Calculations with PBE in VASP 6.6.1 give the formation energy and density of states near the Fermi level of the 8 crystals of three elements listed in the table below. One column stands apart: the mean atomic mass is fixed by the formula and is not a result of the calculations.

```
crystal   structure  formation energy (eV/atom)  mean atomic mass (u)  DOS within 0.2 eV of the Fermi level (states/eV per atom)
Mn2AlAs        P2_1                       -0.21                 52.95                                                        0.6
Sc2AlAs3       Immm                       -0.90                 56.94                                                        0.2
HfTiSi2      Pmc2_1                       -0.77                 70.63                                                        0.3
Ca4InBi        P4mm                       -0.51                 80.69                                                        0.7
CuRh2Mo2       I4mm                       -0.05                 92.25                                                        0.8
In2NiAg       F-43m                        0.19                 99.05                                                        0.4
BiAsSe4          Cm                        0.01                 99.96                                                        0.5
CuBiTe2         R3m                        0.00                131.93                                                        0.3
```

The formation energy spans a range from -0.90 eV/atom for Sc2AlAs3 up to 0.19 eV/atom for In2NiAg. The mean atomic mass tends to follow the formation energy. Crystals whose formation energy is higher mostly show a higher mean atomic mass, though not in every case. One departure from the rule is found in Mn2AlAs, whose formation energy of -0.21 eV/atom is higher than the -0.77 eV/atom of HfTiSi2, while its mean atomic mass of 52.95 u is lower than the 70.63 u of HfTiSi2.